### Calculated work function and density of states near the Fermi level, films that contain copper

The table lists work function and density of states near the Fermi level for 11 films that contain copper. We compute all values with PBE in VASP. We take structures that were relaxed beforehand with PBEsol, not with the method of these calculations.

| crystal | crystal structure | film | work function (eV) | DOS within 0.2 eV of the Fermi level (states/eV per atom) |
|---|---|---|---|---|
| LiCdCu2(10-10) | P6_3/mmc | 7.3 Å | 4.215 | 0.4 |
| Al2CuAg(11-20) | P-6m2 | 8.5 Å | 4.133 | 0.4 |
| Al2CuRh(110) | P4/mmm | 4.2 Å | 4.718 | 0.6 |
| Al4CuIr(100) | I422 | 12.1 Å | 4.242 | 0.4 |
| Co2NiCu(100) | I4/mmm | 6.9 Å | 4.652 | 1.3 |
| Ni6Cu2AuSn3(10-10) | P-3m1 | 10.9 Å | 4.531 | 0.6 |
| TiCu(001) | P4/nmm | 17.5 Å | 4.184 | 0.9 |
| LaCu2Si2(100) | I4/mmm | 8.2 Å | 3.842 | 0.5 |
| CuAuBi(100) | P4/nmm | 10.5 Å | 4.449 | 0.4 |
| Al6Cu(100) | C2/m | 5.6 Å | 4.257 | 0.5 |
| CoCuSi4(11-20) | R-3m | 7.7 Å | 4.569 | 0.3 |

Comparing the density of states near the Fermi level with the work function across the table reveals no clear pattern. Among these crystals, Al2CuRh(110) shows the largest work function (4.718 eV), while LaCu2Si2(100) shows the smallest (3.842 eV).